# Crystals that contain gallium, calculated bulk modulus and Young's modulus

The table lists bulk modulus and Young's modulus for 10 crystals that contain gallium, calculated with MACE-MPA-0+D3(BJ) in MACE 0.3.16.

| crystal | structure | bulk modulus (GPa) | Young's modulus (GPa) |
|---|---|---|---|
| Ga2In2SbAs3 | Pm | 57.01 | 63.55 |
| GaIn3As2P2 | P-4m2 | 66.18 | 69.20 |
| YGaO3 | C2/m | 129.07 | 137.78 |
| GaB3PN3 | Cm | 82.79 | 115.57 |
| GaTlS2 | P3m1 | 28.03 | 41.37 |
| Mg2Zn4Ga3InO12 | Pm | 145.18 | 110.88 |
| AlGaIn3P5 | Pm | 80.68 | 91.75 |
| Y2Al3GaN6 | Cm | 150.89 | 146.89 |
| Al2GaInSb4 | P-4m2 | 54.80 | 60.83 |
| ScGaO3 | P3m1 | 87.03 | 131.60 |

The highest Young's modulus is found for Y2Al3GaN6 and the lowest Young's modulus for GaTlS2, at 146.89 GPa and 41.37 GPa. A higher Young's modulus generally goes with a higher bulk modulus in this set. The trend does not hold for ScGaO3 and Mg2Zn4Ga3InO12. With 131.60 GPa against 110.88 GPa, the Young's modulus of ScGaO3 is higher, while its bulk modulus, 87.03 GPa against 145.18 GPa, is lower.